For 10 crystals of space group R3m, the formation energy and longitudinal speed of sound were calculated with PBE using the unnamed code, and the results are given in the following table.

```
crystal	formation energy (eV/atom)	longitudinal speed of sound (km/s)
ZnAlTlO4	-1.6430	5.54
ZnGaTlO4	-1.2703	5.16
ZnInTlO4	-1.1325	4.74
AlInSbP	-0.2398	4.60
NbCu3SeS3	-0.6026	4.03
Mg2Zn3Te3Se2	-0.7303	3.87
Sn4Se3S5	-0.3586	3.73
Zn4Cd3HgSe8	-0.5912	3.66
Cd3Hg2Se2S3	-0.4526	3.41
GeSnTeSe	-0.2557	3.21
```

- The longitudinal speed of sound and the formation energy generally moved in opposite directions: a higher longitudinal speed of sound mostly went with a lower formation energy.
- Compared with Zn4Cd3HgSe8, AlInSbP had a higher longitudinal speed of sound, 4.60 km/s against 3.66 km/s, and yet a higher formation energy, −0.2398 eV/atom against −0.5912 eV/atom, contrary to the tendency.
- Each step down the group in the series ZnAlTlO4 5.54 km/s, ZnGaTlO4 5.16 km/s, ZnInTlO4 4.74 km/s brought a decrease in the longitudinal speed of sound.
- The highest longitudinal speed of sound in the table was that of ZnAlTlO4 (5.54 km/s), and the lowest was that of GeSnTeSe (3.21 km/s).
- Splitting the table gave a mean longitudinal speed of sound of 5.15 km/s for the 3 crystals that contain oxygen and of 3.79 km/s for the others.

These calculations did not show whether all of the crystals could actually be made, and some of them existed only on paper.